Table of defect formation energy and maximum shift of a host atom for a set of point defects in crystals that contain chlorine

Calculations with MACE-MPA-0 in MACE 0.3.16 have now been completed for 11 point defects in crystals that contain chlorine, and the table presents the resulting defect formation energy and maximum shift of a host atom.

| crystal | crystal structure | defect | defect formation energy (eV) | max. shift of a host atom (Å) |
|---|---|---|---|---|
| SrCl2 | fluorite | Cl vacancy, cell of 23 atoms | -0.74 | 0.154 |
| BaSrCl4 | P4/mmm | Cl interstitial, cell of 25 atoms | -0.16 | 0.165 |
| AlCl3 | – | Cl vacancy, sheet, cell of 31 atoms | 0.42 | 0.328 |
| Li2ICl | R-3m | I-on-Cl antisite, cell of 28 atoms | 1.16 | 0.185 |
| Tl3Br2Cl | P-6m2 | H interstitial, −2.4% biaxial strain in the (0001) plane, cell of 25 atoms | 1.55 | 0.307 |
| Tl3ICl2 | P-6m2 | Tl vacancy (7-fold site), cell of 23 atoms | 1.58 | 0.704 |
| Mg2CdPI2Cl | P4/mmm | P-on-I antisite, cell of 28 atoms | 1.99 | 0.399 |
| Mg3H2Cl4 | I4/mmm | Mg vacancy (4-fold site), cell of 35 atoms | 2.15 | 0.374 |
| NaCl | rock salt | Cu interstitial, cell of 33 atoms | 2.37 | 0.367 |
| Na4BrCl3 | Immm | Br vacancy, −0.75% biaxial strain in the (100) plane, cell of 31 atoms | 3.35 | 0.106 |
| Mg2PCl | P3m1 | Cl vacancy, cell of 35 atoms | 3.84 | 0.105 |

The largest maximum shift of a host atom in the table belongs to the Tl vacancy in Tl3ICl2 (0.704 Å), the smallest to the Cl vacancy in Mg2PCl (0.105 Å). For these crystals, maximum shift of a host atom and defect formation energy appear to vary independently of each other. Taking separately the 3 crystals that contain iodine, one obtains a mean maximum shift of a host atom of 0.429 Å. The other crystals give a mean of 0.238 Å. The defects are neutral, and their energies refer to atoms exchanged with the pure elements.